Below you find the band gap and effective electron mass of 16 crystals that contain cadmium. None of these values were measured. They were calculated with GLLB-SC in GPAW. Keep in mind how the structures were prepared. They were relaxed earlier with LDA.

```
crystal       structure  band gap (eV)  electron mass (mₑ)
Be3CdSe3S           R3m            4.2               0.616
CdSnO3              R-3            3.1               0.247
CdZnS2            P-4m2            2.9               0.190
Mg3Cd4HgS8           Pm            2.8               0.233
Zn5CdSe3S3           Cm            2.3               0.162
MgZn3Cd2Se6        P31m            2.3               0.142
Zn5CdHg2S8           Pm            2.2               0.181
Mg3Cd4HgTe8          Pm            1.8               0.133
Zn5CdTeSe3S2         Cm            1.6               0.150
ZnCd3TeSe2S          Cm            1.6               0.117
Zn5CdTe3Se3          Cm            1.5               0.121
ZnCd3Te2Se2        Cmm2            1.4               0.097
MgCd2HgTe4           Pm            1.3               0.091
Zn5CdHg2Te8          Pm            1.2               0.081
Zn5CdTe6           C222            1.0               0.077
Cd6Hg2Te6SeS        R3m            0.9               0.066
```

There is a tendency in the table. Crystals with a larger effective electron mass generally show a larger band gap. It holds for most crystals, but not necessarily for all. Take Zn5CdHg2S8 and MgZn3Cd2Se6 as a counterexample. Their effective electron mass values are 0.181 mₑ and 0.142 mₑ. Their band gap values are 2.2 eV and 2.3 eV. So Zn5CdHg2S8 has the larger effective electron mass, but its band gap is smaller. Now split the table into two groups. 9 crystals contain tellurium. Their mean band gap is 1.4 eV. The remaining crystals have a mean band gap of 2.8 eV. Which crystal has the largest band gap? The answer is Be3CdSe3S, with 4.2 eV. The smallest band gap is found for Cd6Hg2Te6SeS, with 0.9 eV.